Density, minimum optical phonon frequency and lattice parameter a of crystals of space group Fm-3m that contain sulfur

The data set covers 6 crystals of space group Fm-3m that contain sulfur. For each of them it gives the density, minimum optical phonon frequency and lattice parameter a, calculated with SevenNet-l3i5 using SevenNet.

| crystal | density (g/cm³) | min. optical phonon at Γ (cm⁻¹) | a (Å) |
|---|---|---|---|
| La2TiCoS6 | 4.8 | −145.0 | 9.248 |
| La2TiFeS6 | 4.8 | −151.8 | 9.242 |
| La2TiNiS6 | 4.7 | −148.7 | 9.330 |
| La2TiMnS6 | 4.7 | −153.7 | 9.325 |
| La2TiGaS6 | 4.6 | −167.0 | 9.472 |
| La2TiVS6 | 4.6 | −158.1 | 9.383 |

At the top end of the minimum optical phonon frequency range stands La2TiCoS6 with −145.0 cm⁻¹. The bottom end is La2TiGaS6 with −167.0 cm⁻¹. Crystals with a higher density mostly have a higher minimum optical phonon frequency as well, though the rule does not hold for every pair. Against this tendency, La2TiFeS6 has a higher density than La2TiNiS6 (4.8 g/cm³ against 4.7 g/cm³) but a lower minimum optical phonon frequency (−151.8 cm⁻¹ against −148.7 cm⁻¹). Phonon frequencies below zero in this table are imaginary frequencies written with a minus sign. They show that the structure is not stable in this form.